For 12 point defects in crystals that contain molybdenum, the distance to the site's neighbours and change in volume per atom were calculated with PET-OMat-S, using UPET, and are collected in the following table.

| crystal | crystal structure | defect | mean distance to neighbours (Å) | change in volume (%) |
|---|---|---|---|---|
| ReMoTe2S2 | Imm2 | 25% Sb | 2.687 | 2.1 |
| Mo2Si3C5 | R3m | Sb-doped, cell of 40 atoms | 2.082 | 2.2 |
| NbPt4MoSi6 | Pm | Pd-doped, cell of 24 atoms | 2.493 | -0.2 |
| Al5Mo | R-3c | 12.5% W | 2.789 | 0.0 |
| Mo5SiB2 | I4/mcm | 10% Cr | 2.336 | -2.2 |
| TaMoN2 | P-6 | W-doped, cell of 36 atoms | 2.140 | 0.1 |
| CrMo3N4 | P-6m2 | In-doped, cell of 32 atoms | 2.334 | 1.9 |
| WMoSi4 | Imma | Ge-doped, cell of 36 atoms | 2.658 | 0.5 |
| Mo | bcc | 12.5% Ta | 2.753 | 1.7 |
| ZnMoO4 | P2/c | Cu-doped, cell of 24 atoms | 2.120 | -0.2 |
| K2MoO4 | C2/m | Rb-doped, cell of 28 atoms | 2.947 | 1.5 |
| CaMoO4 | I4_1/a | Na-doped, cell of 48 atoms | 2.561 | 0.4 |

When the crystals are compared by change in volume per atom and by distance to the site's neighbours, no clear connection between the two is found. The distance to the site's neighbours is largest for Rb-doped K2MoO4 (2.947 Å) and smallest for Sb-doped Mo2Si3C5 (2.082 Å).